The degree of spin polarisation near the Fermi level and density of states near the Fermi level given below for 9 crystals that contain titanium were obtained from r2SCAN calculations performed with VASP 6.6.1. The crystal structures had previously been relaxed with PBE. The mean atomic mass requires no calculation, being determined by the composition of each crystal.

| crystal | structure | degree of spin polarisation (%) | DOS within 0.2 eV of the Fermi level (states/eV per atom) | mean atomic mass (u) |
|---|---|---|---|---|
| BaLiTiH6 | F-43m | 100 | 0.697 | 22.0 |
| LiTiPbH6 | F-43m | 76 | 0.384 | 29.8 |
| TiCrCN | R3m | 46 | 0.360 | 31.5 |
| TiSi2 | fluorite | 31 | 0.685 | 34.7 |
| HfTiVN3 | Imm2 | 9 | 0.381 | 53.2 |
| TiCo | CsCl type | 66 | 0.618 | 53.4 |
| YTiSi | P4/nmm | 24 | 0.484 | 55.0 |
| TiTaAl4 | F222 | 18 | 0.803 | 56.1 |
| TiAl4W | F222 | 5 | 0.584 | 56.6 |

The mean atomic mass and the degree of spin polarisation near the Fermi level are inversely correlated in this set: a higher mean atomic mass is mostly accompanied by a lower degree of spin polarisation near the Fermi level. The trend does not hold for TiCo and TiSi2. The mean atomic mass is higher for TiCo (53.4 u) than for TiSi2 (34.7 u), but the degree of spin polarisation near the Fermi level of TiCo, 66 %, is higher than the 31 % of TiSi2. YTiSi and HfTiVN3 also run counter to the trend: although the mean atomic mass of YTiSi is higher (55.0 u compared with 53.2 u), its degree of spin polarisation near the Fermi level, at 24 %, is higher than that of HfTiVN3, at 9 %. HfTiVN3 (53.2 u) and TiCo (53.4 u) differ little in mean atomic mass. Their degrees of spin polarisation near the Fermi level, 9 % and 66 %, are however clearly distinct. The degree of spin polarisation near the Fermi level ranges from 5 % for TiAl4W to 100 % for BaLiTiH6.